# Calculated formation energy, minimum direct gap and mean nearest-neighbour distance for crystals of space group I4_1/amd

The table lists the formation energy, minimum direct gap and mean nearest-neighbour distance of 18 crystals of space group I4_1/amd, calculated with r2SCAN in VASP.

```
crystal  formation energy (eV/atom)  minimum direct gap (eV)  mean nearest-neighbour distance (Å)
ScPO4                         -3.22                      5.4                               1.6393
ZrO2                          -3.76                      4.7                               2.0737
ZrHfO4                        -3.80                      4.0                               2.1867
PaYO4                         -4.09                      3.4                               2.3021
LuVO4                         -3.28                      3.3                               1.8003
LiInO2                        -1.99                      3.2                               2.1710
HfZnN2                        -1.19                      2.2                               2.1793
ZrSiS4                        -1.19                      2.0                               2.2058
LiInS2                        -1.07                      2.0                               2.5717
YInN2                         -0.98                      1.8                               2.3134
LuInN2                        -1.01                      1.5                               2.3199
LiInSe2                       -0.95                      1.4                               2.6966
HfSiSe4                       -0.85                      1.3                               2.3471
Cu2PbO2                       -0.73                      1.3                               1.9679
YVS4                          -1.44                      1.0                               2.2470
LuVS4                         -1.37                      0.9                               2.2352
Si2Ge                          0.01                      0.7                               2.3725
YVSe4                         -1.20                      0.7                               2.3704
```

The extremes of the formation energy were 0.01 eV/atom for Si2Ge and -4.09 eV/atom for PaYO4. In general, a higher formation energy went together with a smaller minimum direct gap, although not in every case. The tendency did not hold for YInN2 compared with LuVS4: with a higher formation energy (-0.98 eV/atom against -1.37 eV/atom), YInN2 had a larger minimum direct gap, 1.8 eV against 0.9 eV. Averaged over the 7 crystals that contain oxygen, the formation energy was -2.98 eV/atom. The remaining crystals averaged -1.02 eV/atom. In the series LiInO2 -1.99 eV/atom, LiInS2 -1.07 eV/atom, LiInSe2 -0.95 eV/atom, where only one element changed down its group, the formation energy grew with each step.